Crystals of space group P-6m2: density, band gap and volume per atom

The table lists density, band gap and volume per atom for 9 crystals of space group P-6m2, all calculated with r2SCAN in the unnamed code.

```
crystal   density (g/cm³)  band gap (eV)  volume per atom (Å³)
WC                  15.61           0.00                  10.4
Ti3Al                4.16           0.00                  17.0
KCdCO3F              3.93           2.68                  13.9
RbCdCO3F             4.50           2.43                  14.6
Mn3Sb2               7.04           0.00                  19.3
MoP                  7.31           0.00                  14.4
BAs                  3.63           0.82                  19.6
BN                   2.22           4.95                   9.3
Al2O3                3.13           5.66                  10.8
```

Crystals with a higher density mostly have a smaller band gap, though not without exceptions. Against the trend, the band gap of KCdCO3F (2.68 eV) is larger than that of BAs (0.82 eV), even though the density of KCdCO3F is higher, 3.93 g/cm³ against 3.63 g/cm³.